**Computed density of states near the Fermi level and linear thermal expansion coefficient at 300 K of selected crystals of space group P4/nmm**

For each of 9 crystals of space group P4/nmm, the table records the density of states near the Fermi level and linear thermal expansion coefficient at 300 K as calculated with PBEsol in VASP 6.6.1.

```
crystal  DOS within 0.2 eV of the Fermi level (states/eV per atom)  linear thermal expansion at 300 K (×10⁻⁶/K)
TaSiAs                                                        0.25                                          7.0
Cu2Sb                                                         0.29                                         17.5
LaAgPb2                                                       0.54                                         19.1
VRuN                                                          0.77                                          7.2
NbWC                                                          0.47                                          4.7
HfSiO                                                         0.17                                         11.3
YCuAs2                                                        0.25                                         13.7
RuWN                                                          0.69                                          6.5
WMo                                                           0.54                                          4.7
```

The values give no sign of a systematic link between the density of states near the Fermi level and the linear thermal expansion coefficient at 300 K. The 3 crystals that contain tungsten have a mean linear thermal expansion coefficient at 300 K of 5.3 ×10⁻⁶/K, against 12.6 ×10⁻⁶/K for the others.